This table covers 10 films with (110) faces that contain selenium. Listed are band gap, surface energy and mean nearest-neighbour distance, calculated at the PBE level with the unnamed plane-wave code.

| crystal | crystal structure | film | band gap (eV) | surface energy (J/m²) | mean nearest-neighbour distance (Å) |
|---|---|---|---|---|---|
| Sn4PbTe4Se(110) | I4mm | 6.4 Å | 0.574 | 0.1 | 2.9251 |
| Rb2Se(110) | antifluorite | 17.2 Å | 1.534 | 0.2 | 3.4522 |
| InAgSe2(110) | I-42d | 10.9 Å | 0.909 | 0.3 | 2.6015 |
| MgSe(110) | rock salt | 7.8 Å | 1.320 | 0.6 | 2.5845 |
| Pb5Se3S2(110) | C2/m | 4.1 Å | 0.767 | 0.4 | 2.7340 |
| MgZnSe2(110) | P4/mmm | 8.2 Å | 0.000 | 0.3 | 2.6472 |
| In2TeSe(110) | P4/mmm | 9.2 Å | 0.000 | 0.2 | 2.9200 |
| Sb4Te3Se3(110) | C2/m | 3.5 Å | 0.150 | 0.3 | 2.7283 |
| Pb6Te2SeS3(110) | P2/m | 11.5 Å | 0.529 | 0.3 | 2.8699 |
| SnSeS(110) | Imma | 13.5 Å | 0.484 | 0.2 | 2.6073 |

Of the crystals, 4 contain tellurium. Their band gap averages 0.313 eV, against 0.836 eV for the remainder. Surface energy does not follow band gap in any clear way across this table.